**Calculated lattice parameter c, mean nearest-neighbour distance and lattice parameter b for crystals of space group Cmmm that contain bromine**

What follows are calculated lattice parameter c, mean nearest-neighbour distance and lattice parameter b for 6 crystals of space group Cmmm that contain bromine. I did the calculations in UPET at the PET-MAD-S 1.6+D3(BJ) level.

```
crystal      c (Å)  mean nearest-neighbour distance (Å)   b (Å)
TiBr2F2      3.902                                 2.12  15.981
AuBiBr4      4.153                                 2.80  10.385
TiBr2Cl2     4.796                                 2.39  15.231
K2Ca2BrCl5   5.300                                 2.82  11.065
Rb2Ca2BrCl5  5.328                                 2.88  11.037
Cs2Ca2BrCl5  5.370                                 2.92  11.068
```

Where the lattice parameter c is larger, the mean nearest-neighbour distance is mostly larger as well. TiBr2Cl2 and AuBiBr4 don't fit the trend. Although TiBr2Cl2 has the larger lattice parameter c (4.796 Å versus 4.153 Å), its mean nearest-neighbour distance is smaller: 2.39 Å against 2.80 Å. Cs2Ca2BrCl5 comes out on top in lattice parameter c at 5.370 Å, while TiBr2F2 sits at the bottom with 3.902 Å. For the series K2Ca2BrCl5 5.300 Å, Rb2Ca2BrCl5 5.328 Å, Cs2Ca2BrCl5 5.370 Å, the lattice parameter c increases at each step down the group.